Calculations with PBEsol in VASP gave the formation energy, minimum optical phonon frequency and maximum zone-centre phonon frequency without LO shift listed here for 14 crystals that contain tin.

<table>
<tr><th>crystal</th><th>structure</th><th>formation energy (eV/atom)</th><th>min. optical phonon at Γ (cm⁻¹)</th><th>max. phonon at Γ, no LO shift (cm⁻¹)</th></tr>
<tr><td>MgSnAs2</td><td>I-42d</td><td>-0.2710</td><td>56.9</td><td>284</td></tr>
<tr><td>NbInSn2O6</td><td>P4/mmm</td><td>-1.7080</td><td>-242.7</td><td>758</td></tr>
<tr><td>TiSnO3</td><td>Amm2</td><td>-2.3772</td><td>-54.3</td><td>621</td></tr>
<tr><td>InAuSn2</td><td>P4mm</td><td>-0.0671</td><td>33.7</td><td>116</td></tr>
<tr><td>LuPd2Sn</td><td>Heusler</td><td>-0.8911</td><td>78.5</td><td>138</td></tr>
<tr><td>MgCdSnS3</td><td>P3m1</td><td>-0.7926</td><td>67.3</td><td>289</td></tr>
<tr><td>Ac2ZnSn</td><td>Heusler</td><td>-0.4487</td><td>85.9</td><td>115</td></tr>
<tr><td>YTiSn</td><td>P4/nmm</td><td>-0.5881</td><td>84.7</td><td>228</td></tr>
<tr><td>Ba3SnO4</td><td>Amm2</td><td>-2.3613</td><td>-245.0</td><td>473</td></tr>
<tr><td>Sn3TeSeS</td><td>Cm</td><td>-0.3864</td><td>30.6</td><td>191</td></tr>
<tr><td>ZnSnAs2</td><td>I-42d</td><td>-0.1489</td><td>58.5</td><td>239</td></tr>
<tr><td>SnSb3</td><td>R-3m</td><td>-0.0196</td><td>32.5</td><td>131</td></tr>
<tr><td>CoAgSn2</td><td>P-3m1</td><td>-0.0477</td><td>112.7</td><td>226</td></tr>
<tr><td>Au3Sn2Sb4</td><td>P-3m1</td><td>-0.0256</td><td>30.7</td><td>124</td></tr>
</table>

A higher formation energy is, as a rule, accompanied by a lower maximum zone-centre phonon frequency without LO shift. Compare MgSnAs2 and LuPd2Sn: the formation energy is -0.2710 eV/atom for MgSnAs2 and -0.8911 eV/atom for LuPd2Sn, while the maximum zone-centre phonon frequency without LO shift is 284 cm⁻¹ and 138 cm⁻¹. So the crystal with the higher formation energy here has the higher maximum zone-centre phonon frequency without LO shift. At -0.0196 eV/atom, the formation energy of SnSb3 is the highest in the table. The lowest is that of TiSnO3, at -2.3772 eV/atom. Of the crystals, 3 contain oxygen. Their mean formation energy is -2.1488 eV/atom, compared with -0.3352 eV/atom for the remainder.

The phonon frequencies below follow the usual convention: a negative value marks an imaginary frequency, which means the structure is unstable in this form.